For 6 point defects in crystals that contain oxygen, the table gives the outward shift of the neighbours, maximum gap near the Fermi level and maximum shift of a host atom, all calculated in GPAW at the PBE level.

```
crystal,crystal structure,defect,mean outward shift of neighbours (Å),max. gap near the Fermi level (eV),max. shift of a host atom (Å)
Cd2P2O7,C2/m,"O vacancy (site 1 of 3), cell of 32 atoms",-0.19,2.4,0.192
SiGeO4,Cc,"Si-on-Ge antisite (site 1 of 2), cell of 24 atoms",-0.14,4.2,0.222
Ti3MnO8,P6_3mc,"Mn-on-Ti antisite, cell of 24 atoms",-0.03,1.5,0.067
WMoO6,P4/n,"Mo-on-W antisite, cell of 32 atoms",-0.01,0.4,0.019
Hf2SiSnO8,I-4m2,"Sn-on-Hf antisite (8-fold site), cell of 24 atoms",0.01,2.5,0.053
YScB2O6,R-3,"Y vacancy, cell of 39 atoms",0.15,4.1,0.156
```

- Crystals with a larger maximum shift of a host atom tend to have a larger maximum gap near the Fermi level as well.
- The O vacancy in Cd2P2O7 and the Sn-on-Hf antisite in Hf2SiSnO8 go against the trend. With 0.192 Å against 0.053 Å, the O vacancy in Cd2P2O7 has the larger maximum shift of a host atom, yet its maximum gap near the Fermi level of 2.4 eV is smaller than the 2.5 eV of the Sn-on-Hf antisite in Hf2SiSnO8.
- The maximum gap near the Fermi level ranges from 0.4 eV for the Mo-on-W antisite in WMoO6 up to 4.2 eV for the Si-on-Ge antisite in SiGeO4.